Exercise: maximum atomic spin moments for crystals of space group P-6m2

This exercise uses 6 crystals of space group P-6m2. Their maximum atomic spin moments come from calculations with r2SCAN in the unnamed plane-wave code. Structure relaxation was done earlier, with rVV10. The mean atomic mass was worked out from the formula. It is not a result of the calculations.

\begin{tabular}{lrr}
\hline
crystal & max. spin moment of an atom (μB) & mean atomic mass (u) \\
\hline
ReMoTe4 & 0.8 & 132.09 \\
TaMnTe2Se2 & 3.4 & 108.17 \\
TaCrTe2Se2 & 2.8 & 107.68 \\
ReMoSe4 & 0.8 & 99.67 \\
RuPBr & 3.0 & 70.65 \\
VBN2 & 1.1 & 22.44 \\
\hline
\end{tabular}

Is the maximum atomic spin moment related to the mean atomic mass here? The table shows no clear link.